Calculated density of states near the Fermi level and net spin moment per atom of crystals of space group Pmmm

For 13 crystals of space group Pmmm, the density of states near the Fermi level and net spin moment per atom were calculated with r2SCAN, using VASP. The results are given in the table below. The crystal structures had been relaxed with PBEsol before these calculations were run.

```
crystal      DOS within 0.2 eV of the Fermi level (states/eV per atom)  net moment per atom (μB)
Fe2CoNi3Pt2                                                       0.42                     1.405
Fe3Ni4Pt                                                          0.66                     1.495
CoAgPtRu                                                          0.73                     1.157
MnFeNi5Pt                                                         0.46                     1.333
MnNi5PdPt                                                         0.89                     1.021
MgFePb2O4                                                         0.17                     0.437
AlCoNiIr                                                          0.78                     0.586
Fe2Ni3Au3                                                         0.87                     1.098
Fe2CoPd                                                           0.78                     2.013
CoIr3                                                             0.91                     0.471
AlFeNiRh                                                          0.61                     0.996
FeCo2Pt                                                           0.82                     1.742
CoCu3                                                             0.49                     0.456
```

There is no clear connection between the density of states near the Fermi level and the net spin moment per atom of these crystals. Of the crystals in the table, CoIr3 has the highest density of states near the Fermi level, at 0.91 states/eV per atom, and MgFePb2O4 has the lowest, at 0.17 states/eV per atom.